This table gathers calculated density and mean nearest-neighbour distance for 18 crystals of four elements. The calculations were done in the unnamed code with PBE+D3(BJ). Unlike the other columns, the mean atomic mass is not calculated here but taken from the formula.

| crystal | structure | density (g/cm³) | mean nearest-neighbour distance (Å) | mean atomic mass (u) |
|---|---|---|---|---|
| W2Mo2Te7Se | Pm | 8.798 | 2.69 | 127.65 |
| W2Mo2Te5Se3 | Pm | 8.636 | 2.65 | 119.54 |
| Zr3TiSe7S | P3m1 | 5.455 | 2.63 | 75.53 |
| ZnHgTeSe | R3m | 6.857 | 2.60 | 118.14 |
| GaIn2Te2S2 | Pm | 5.191 | 2.58 | 88.38 |
| NbSn2Se2S4 | P3m1 | 5.166 | 2.58 | 68.50 |
| Al2Tl2Se3S | P3m1 | 5.691 | 2.56 | 91.46 |
| Cr2SiGeTe6 | R3 | 6.090 | 2.55 | 97.03 |
| Ti3W2MoSe12 | P-62m | 7.036 | 2.54 | 86.38 |
| Pt3SnSe7S | Pm | 8.529 | 2.52 | 107.40 |
| VW3Te4S4 | Pm | 8.117 | 2.50 | 103.43 |
| TaMoTeS3 | P3m1 | 7.097 | 2.49 | 83.45 |
| Nb2W3Se5S5 | Cm | 7.508 | 2.46 | 86.17 |
| VWSeS3 | P3m1 | 6.434 | 2.39 | 68.32 |
| Zn6P3Br2Cl | P31m | 4.089 | 2.36 | 56.70 |
| NaZr2HO5 | Cm | 4.107 | 1.82 | 31.83 |
| Al2B2PN3 | Imm2 | 2.662 | 1.67 | 18.57 |
| CuHClF | R3m | 2.834 | 1.55 | 29.75 |

The mean nearest-neighbour distance spans from 1.55 Å for CuHClF to 2.69 Å for W2Mo2Te7Se. As a rule of thumb for this table, the mean nearest-neighbour distance is larger in crystals whose mean atomic mass is higher. The tendency does not hold everywhere. Compare Pt3SnSe7S and Zr3TiSe7S: the mean atomic mass is 107.40 u for Pt3SnSe7S and 75.53 u for Zr3TiSe7S, while the mean nearest-neighbour distance is 2.52 Å for Pt3SnSe7S and 2.63 Å for Zr3TiSe7S, so the mean nearest-neighbour distance of Pt3SnSe7S is smaller. We find a further case in VW3Te4S4 and NbSn2Se2S4. With 103.43 u, the mean atomic mass of VW3Te4S4 is higher than the 68.50 u of NbSn2Se2S4, yet the mean nearest-neighbour distance of VW3Te4S4, 2.50 Å, is smaller than that of NbSn2Se2S4, 2.58 Å.